Here you will find 7 films with (100) faces that contain tin, each with its work function, mean nearest-neighbour distance and surface energy as calculated in VASP at the PBE level.

| crystal | crystal structure | film | work function (eV) | mean nearest-neighbour distance (Å) | surface energy (J/m²) |
|---|---|---|---|---|---|
| Si2SnC3(100) | Imm2 | 4.9 Å | 4.86 | 1.870 | 2.36 |
| SnSiO4(100) | C2 | 10.0 Å | 6.90 | 1.740 | 1.29 |
| Cu3Sn(100) | Pmmn | 4.3 Å | 4.42 | 2.613 | 0.85 |
| LaCu2Sn2(100) | P4/nmm | 4.5 Å | 4.02 | 2.725 | 0.84 |
| Cu2AuPdSn2(100) | I4mm | 8.0 Å | 4.51 | 2.655 | 0.83 |
| CuAg2Sn(100) | Pmn2_1 | 9.5 Å | 4.45 | 2.819 | 0.59 |
| SnSb(100) | P4/mmm | 12.4 Å | 4.14 | 3.005 | 0.37 |

Si2SnC3(100) has the highest surface energy in the table, at 2.36 J/m², and SnSb(100) the lowest, at 0.37 J/m². In general, where the mean nearest-neighbour distance is larger, the surface energy is lower, with some exceptions. Si2SnC3(100) and SnSiO4(100) go against this: Si2SnC3(100) has a mean nearest-neighbour distance of 1.870 Å and SnSiO4(100) one of 1.740 Å, but the surface energy is 2.36 J/m² for Si2SnC3(100) and 1.29 J/m² for SnSiO4(100), so that of Si2SnC3(100) is higher. Averaged over the 4 crystals that contain copper, the surface energy is 0.78 J/m². For the rest it is 1.34 J/m².